Table of mean nearest-neighbour distance and formation energy for crystals of two elements

The following table gives mean nearest-neighbour distance and formation energy for 10 crystals of two elements. Each value is a calculated one. The method is BEEF-vdW, and the program is VASP.

\begin{tabular}{lrr}
\hline
crystal & mean nearest-neighbour distance (Å) & formation energy (eV/atom) \\
\hline
TaCu2 (P6/mmm) & 2.536 & 0.080 \\
CrNi4 (I4/m) & 2.476 & 0.011 \\
Ti3Cu (Pm-3n) & 2.576 & -0.035 \\
Zr3N (P6\_322) & 2.272 & -0.901 \\
Si3N4 (P6\_3/m) & 1.741 & -1.074 \\
Hf2N (CdI2 type) & 2.266 & -1.193 \\
InO (I4/mmm) & 2.236 & -1.360 \\
Ti2O (CdI2 type) & 2.159 & -1.807 \\
Al2O3 (R-3c) & 1.873 & -3.077 \\
HfO2 (P2\_1/c) & 2.079 & -3.593 \\
\hline
\end{tabular}

In most cases, a higher formation energy comes with a larger mean nearest-neighbour distance. Si3N4 and Ti2O break the pattern. The formation energy is -1.074 eV/atom for Si3N4 and -1.807 eV/atom for Ti2O. The mean nearest-neighbour distance is 1.741 Å for Si3N4 and 2.159 Å for Ti2O, so that of Si3N4 is smaller. The mean nearest-neighbour distance is largest for Ti3Cu, at 2.576 Å. It is smallest for Si3N4, at 1.741 Å.